## Calculated band gaps for crystals that contain oxygen

For 8 crystals that contain oxygen, band gaps as calculated with G0W0@PBE using VASP. The structures used had been relaxed with PBE. Mean atomic mass comes from the formula alone.

```
crystal,structure,band gap (eV),mean atomic mass (u)
ScAlO3,R3c,7.2,24
YScAl2O6,R32,6.4,28
MgGeO3,R32,4.8,29
HfAl2PbO6,Imm2,4.8,54
Ba2HfTiO6,Pmm2,3.9,60
ZrTiO4,I-4m2,3.7,34
ScGaIn2O6,P-6m2,2.9,44
NaNbBi2O6,P4mm,2.3,63
```

ScAlO3 has the largest band gap (7.2 eV), and NaNbBi2O6 has the smallest band gap (2.3 eV). Mostly, a crystal with a larger band gap has a lower mean atomic mass.

HfAl2PbO6 and ZrTiO4 go against this. HfAl2PbO6 has the larger band gap (4.8 eV against 3.7 eV) but a higher mean atomic mass (54 u against 34 u). For the 3 crystals that contain aluminium, the mean band gap is 6.1 eV, compared with 3.5 eV for the rest.